Listed here are the change in volume per atom and distance to the site's neighbours of 19 point defects in crystals that contain hafnium, each value calculated with PET-OMat-S in UPET.

| crystal | crystal structure | defect | change in volume (%) | mean distance to neighbours (Å) |
|---|---|---|---|---|
| Hf2TeS3 | Ima2 | Al-doped, cell of 24 atoms | -2.0 | 2.46 |
| Ba2HfS4 | I4/mmm | 10% La | -1.1 | 3.19 |
| Hf5Ga3 | P6_3/mcm | 5% Nb | -0.6 | 3.22 |
| ZrHf4N5 | I4/mmm | 10% O | 0.0 | 2.30 |
| HfGeO4 | I4_1/a | 12.5% Al | 0.1 | 1.82 |
| ThHfSi2O8 | I-4m2 | N-doped, cell of 36 atoms | 0.3 | 1.69 |
| Hf8C5 | R-3m | 12.5% Zr | 0.5 | 2.30 |
| HfSiO4 | P-6m2 | N-doped, cell of 36 atoms | 0.5 | 1.68 |
| HfO2 | P4_2/nmc | Fe-doped, cell of 48 atoms | 0.7 | 1.93 |
| Hf2TiC3 | P-3m1 | B-doped, cell of 24 atoms | 0.9 | 2.31 |
| HfTaC2 | R-3m | Zr-doped, cell of 28 atoms | 1.1 | 2.30 |
| Hf2CN | R-3m | 25% Zr | 1.1 | 2.33 |
| Ba4Zr2HfTiO12 | I4mm | 8.33% N | 1.6 | 2.17 |
| HfTa2C3 | Immm | Si-doped, −1.5% biaxial strain in the (001) plane, cell of 30 atoms | 1.8 | 2.39 |
| HfTi2N3 | P-3m1 | Sn-doped, cell of 24 atoms | 2.7 | 2.19 |
| Hf2TlC | P6_3/mmc | 25% S | 3.3 | 2.48 |
| ZrHfSi2O8 | I-4m2 | Bi-doped, cell of 36 atoms | 3.8 | 2.08 |
| HfTiN2 | Pmmn | Pb-doped, cell of 32 atoms | 4.1 | 2.41 |
| HfTi3N2 | Amm2 | 16.7% Sn | 4.4 | 2.46 |

In these data the distance to the site's neighbours shows no clear dependence on the change in volume per atom.